The table lists the minimum direct gaps of 12 crystals that contain zirconium, calculated with LDA in FLEUR MaX-R8.1. The calculations start from structures already relaxed with PBE. The mean atomic mass is not a result of the calculations but follows from the formula.

| crystal | structure | mean atomic mass (u) | minimum direct gap (eV) |
|---|---|---|---|
| ZrO2 | Pbcn | 41 | 4.13 |
| SrCaZr2O6 | P4/mmm | 41 | 3.52 |
| CaZrO3 | cubic perovskite | 36 | 3.52 |
| ZrHfO4 | Pmmn | 56 | 4.09 |
| ZrHfO4 | I4_1/amd | 56 | 3.33 |
| ZrSe2 | P4_2/nmc | 83 | 0.44 |
| Zr2HfO6 | P-3m1 | 51 | 3.52 |
| Sr2ZrHfO6 | Amm2 | 54 | 3.70 |
| Ba2ZrSnO6 | P4/mmm | 58 | 2.15 |
| Li2ZrN2 | P-3m1 | 27 | 2.31 |
| ZrHfO4 | Pban | 56 | 4.24 |
| SrZrO3 | I4/mcm | 45 | 3.62 |

Of all entries, ZrHfO4 (Pban) reaches the largest minimum direct gap (4.24 eV), while ZrSe2 stays at the smallest (0.44 eV). Sorting by the mean atomic mass leaves the minimum direct gap without any clear pattern. We split the table: the 5 crystals that contain hafnium average 3.78 eV in minimum direct gap, the others 2.81 eV.